## Band gap, electron affinity and ionisation energy of films that contain germanium

We report band gap, electron affinity and ionisation energy of 10 films that contain germanium, all computed with LDA using CP2K.

```
crystal,crystal structure,film,band gap (eV),electron affinity (eV),ionisation energy (eV)
SiGe(0001),P-6m2,"6.4 Å, H-capped",1.0,3.16,4.2
Ge3Sn(11-20),R3m,"6.3 Å, H-capped",1.2,3.18,4.4
GeSn(100),Pmma,"8.6 Å, H-capped",0.8,3.46,4.3
GeSnS2(010),Cm,3.9 Å,1.0,3.95,5.0
Ge3TeSeS(010),Cm,7.9 Å,0.8,4.20,5.0
Ge2TeS(010),Cm,11.9 Å,0.7,4.22,4.9
Ge2SnTe2Se(11-20),P3m1,8.4 Å,0.6,4.27,4.8
Ge2PbSe3(001),–,"9 Å, Ge at the surface",0.6,4.79,5.4
CdGeO3(11-20),R-3c,5.3 Å,1.3,5.22,6.5
GeO2(001),rutile,4.3 Å,0.7,6.32,7.0
```

A larger electron affinity tends to go with a higher ionisation energy. The trend does not hold for Ge2SnTe2Se(11-20) and GeSnS2(010): with a larger electron affinity (4.27 eV against 3.95 eV), Ge2SnTe2Se(11-20) has a lower ionisation energy (4.8 eV against 5.0 eV). A mean ionisation energy of 4.6 eV holds for the 4 crystals that contain tin, compared with 5.5 eV for the others.